**Change in volume per atom, maximum gap near the Fermi level and distance to the site's neighbours of point defects in crystals that contain indium**

Using SIESTA 5.4.2, I obtained the change in volume per atom, maximum gap near the Fermi level and distance to the site's neighbours of 15 point defects in crystals that contain indium at the LDA level. These calculated values are listed in the table.

| crystal | crystal structure | defect | change in volume (%) | max. gap near the Fermi level (eV) | mean distance to neighbours (Å) |
|---|---|---|---|---|---|
| Al2InN3 | Cmc2_1 | 16.7% O | 2.4 | 1.080 | 1.97 |
| InP | zinc blende | Sc-doped, cell of 32 atoms | -0.1 | 0.990 | 2.52 |
| GaInP2 | P-4m2 | 25% Si | -0.5 | 0.672 | 2.31 |
| ZnGaInTe4 | I-4 | Li-doped, cell of 35 atoms | -0.5 | 0.924 | 2.70 |
| InSe | R3m | 7.14% Ir | -4.4 | 0.443 | 2.61 |
| YSc2In2N5 | R-3m | 6.67% C | 0.7 | 0.348 | 2.34 |
| Al3InO6 | R3 | 16.7% N | 2.3 | 2.611 | 2.00 |
| InAlSb2 | P3m1 | 11.1% Zn | -1.4 | 0.529 | 2.61 |
| AlIn5P6 | Pm | Cd-doped, cell of 24 atoms | -0.5 | 0.941 | 2.50 |
| Al3InAs4 | P-43m | Si-doped, cell of 32 atoms | 0.1 | 1.332 | 2.45 |
| ZnIn4CdO8 | F-43m | 12.5% N | 0.8 | 0.418 | 2.15 |
| GaIn3N4 | P-43m | Mg-doped, cell of 32 atoms | 0.9 | 0.307 | 2.09 |
| AlGa2In2N5 | Imm2 | 20% C | 2.6 | 0.743 | 2.07 |
| InAs | zinc blende | Mo-doped, cell of 32 atoms | -1.1 | 0.244 | 2.42 |
| Ga3In4AsP6 | Cm | 12.5% Pb | 1.7 | 0.275 | 2.68 |

The maximum gap near the Fermi level and the distance to the site's neighbours show no consistent relation across these crystals. The calculated maximum gap near the Fermi level is smallest for Mo-doped InAs, with 0.244 eV, and largest for Al3InO6 with 16.7% N, with 2.611 eV.